## Calculated shear modulus, bulk modulus and minimum optical phonon frequency for crystals of space group R-3m

This table holds calculated shear modulus, bulk modulus and minimum optical phonon frequency for 11 crystals of space group R-3m. The method was LDA, and the program Quantum ESPRESSO 7.5.

```
crystal  shear modulus (GPa)  bulk modulus (GPa)  min. optical phonon at Γ (cm⁻¹)
CaCN2                  16.59                  84                              263
Ba2AsCl                18.40                  33                               78
LiBiF4                 20.79                  57                             -214
LiSbTe2                23.62                  39                               68
AgBiF4                 24.74                  83                               48
Ca2PBr                 26.76                  43                               88
Ca2PCl                 27.36                  44                              112
MgHgO2                 31.06                 116                              138
Al2AsP                 49.63                 101                              140
Al2PN                  57.85                 157                              230
V2CO                  135.81                 291                              245
```

Among these crystals the minimum optical phonon frequency is highest for CaCN2 (263 cm⁻¹) and lowest for LiBiF4 (-214 cm⁻¹). In general, the minimum optical phonon frequency is higher where the bulk modulus is higher. An exception is found in LiBiF4 and Ba2AsCl: the bulk modulus of LiBiF4 is higher (57 GPa against 33 GPa), but its minimum optical phonon frequency of -214 cm⁻¹ is lower than the 78 cm⁻¹ of Ba2AsCl. Another exception is found for AgBiF4 and Ca2PBr. Although AgBiF4 has the higher bulk modulus (83 GPa, against 43 GPa for Ca2PBr), its minimum optical phonon frequency of 48 cm⁻¹ is lower than that of Ca2PBr, which is 88 cm⁻¹. A nearly equal bulk modulus (84 GPa for CaCN2, 83 GPa for AgBiF4) does not bring an equal minimum optical phonon frequency here: the values are 263 cm⁻¹ and 48 cm⁻¹. Negative entries in the phonon frequency table are to be read as imaginary frequencies, and each one shows that the structure, as given, is not stable.